# Band gaps for a set of crystals that contain gallium

For 16 crystals that contain gallium, the band gaps below were calculated with PBE0@PBE in GPAW. The geometries come from an earlier relaxation with another method, PBEsol. The formula alone fixes the mean atomic mass, so it is not a result of the calculations.

| crystal | band gap (eV) | mean atomic mass (u) |
|---|---|---|
| AlGaIn3N5 (Cm) | 2.044 | 51 |
| Ga4As3P (Pc) | 2.316 | 67 |
| AlGaIn3As5 (Cm) | 1.447 | 82 |
| Al2GaInO6 (P-3m1) | 5.079 | 33 |
| Lu2AlGaO6 (R3) | 6.473 | 54 |
| Ga3AsP2 (P3m1) | 2.723 | 58 |
| Ga5SbAs2P2 (Cm) | 1.938 | 68 |
| AlGaIn2As3P (Cm) | 1.873 | 73 |
| AlGaIn2Sb4 (P-4m2) | 1.423 | 102 |
| Ga2Se3 (Cc) | 2.668 | 75 |
| LuGaO3 (P6_3/mmc) | 5.210 | 59 |
| YGa3N4 (P3m1) | 3.408 | 44 |
| LiGaSiO4 (C2/m) | 6.160 | 24 |
| Al3Ga2InSb6 (Pm) | 1.934 | 89 |
| Al2Ga3Sb3As2 (Cm) | 1.618 | 78 |
| ZnAl2Ga2CdO8 (Imm2) | 4.939 | 36 |

The band gap ranges from 1.423 eV for AlGaIn2Sb4 to 6.473 eV for Lu2AlGaO6. As a tendency, the band gap is smaller where the mean atomic mass is higher. Lu2AlGaO6 breaks this tendency: its mean atomic mass is higher than that of Al2GaInO6 (54 u against 33 u), yet its band gap is larger (6.473 eV against 5.079 eV).